Elastic constant C33, bulk modulus and elastic constant C13 for a set of crystals of two elements

The table lists the elastic constant C33, bulk modulus and elastic constant C13 of 6 crystals of two elements, calculated with vdW-DF-cx in SIESTA 5.4.2.

| crystal | C33 (GPa) | bulk modulus (GPa) | C13 (GPa) |
|---|---|---|---|
| MgCl2 (CdI2 type) | 21.09 | 19.8 | 6.05 |
| MgI2 (CdI2 type) | 24.32 | 18.8 | 7.54 |
| InSe (R3m) | 35.01 | 27.8 | 15.14 |
| WS2 (R3m) | 53.08 | 62.5 | 15.25 |
| InP (wurtzite) | 123.84 | 62.6 | 33.85 |
| CuIr (WC type) | 387.33 | 252.0 | 143.18 |

CuIr has the highest bulk modulus in the table, 252.0 GPa. MgI2 has the lowest bulk modulus, 18.8 GPa. Crystals with a higher elastic constant C33 mostly have a higher bulk modulus. An exception: MgI2 has a higher elastic constant C33 than MgCl2 (24.32 GPa against 21.09 GPa), and still its bulk modulus of 18.8 GPa is lower than that of MgCl2, 19.8 GPa.